### Calculated density of states near the Fermi level and maximum atomic spin moment for crystals of three elements

The values in this table are density of states near the Fermi level and maximum atomic spin moment for 9 crystals of three elements, calculated in Quantum ESPRESSO at the PBEsol level.

```json
[
  {"crystal": "TiAlCo2", "structure": "P4/mmm", "DOS within 0.2 eV of the Fermi level (states/eV per atom)": 0.7, "max. spin moment of an atom (μB)": 0.4},
  {"crystal": "Fe2TeC", "structure": "Pmc2_1", "DOS within 0.2 eV of the Fermi level (states/eV per atom)": 0.8, "max. spin moment of an atom (μB)": 0.6},
  {"crystal": "VCoAs2", "structure": "Pmn2_1", "DOS within 0.2 eV of the Fermi level (states/eV per atom)": 0.6, "max. spin moment of an atom (μB)": 0.9},
  {"crystal": "CoAg2Sn", "structure": "Heusler", "DOS within 0.2 eV of the Fermi level (states/eV per atom)": 1.2, "max. spin moment of an atom (μB)": 1.4},
  {"crystal": "Co2NiPt", "structure": "R3m", "DOS within 0.2 eV of the Fermi level (states/eV per atom)": 1.0, "max. spin moment of an atom (μB)": 1.8},
  {"crystal": "Co3Cu3Pt2", "structure": "P4mm", "DOS within 0.2 eV of the Fermi level (states/eV per atom)": 0.9, "max. spin moment of an atom (μB)": 1.8},
  {"crystal": "CoNi6Pt", "structure": "R-3m", "DOS within 0.2 eV of the Fermi level (states/eV per atom)": 1.6, "max. spin moment of an atom (μB)": 2.0},
  {"crystal": "TiCr2S4", "structure": "C2/m", "DOS within 0.2 eV of the Fermi level (states/eV per atom)": 0.5, "max. spin moment of an atom (μB)": 2.4},
  {"crystal": "InFe2O4", "structure": "R-3m", "DOS within 0.2 eV of the Fermi level (states/eV per atom)": 0.5, "max. spin moment of an atom (μB)": 3.5}
]
```

For these crystals, knowing the density of states near the Fermi level does not help much in guessing the maximum atomic spin moment. Splitting the table helps here: the 3 crystals that contain platinum average 1.2 states/eV per atom in density of states near the Fermi level, the others 0.7 states/eV per atom.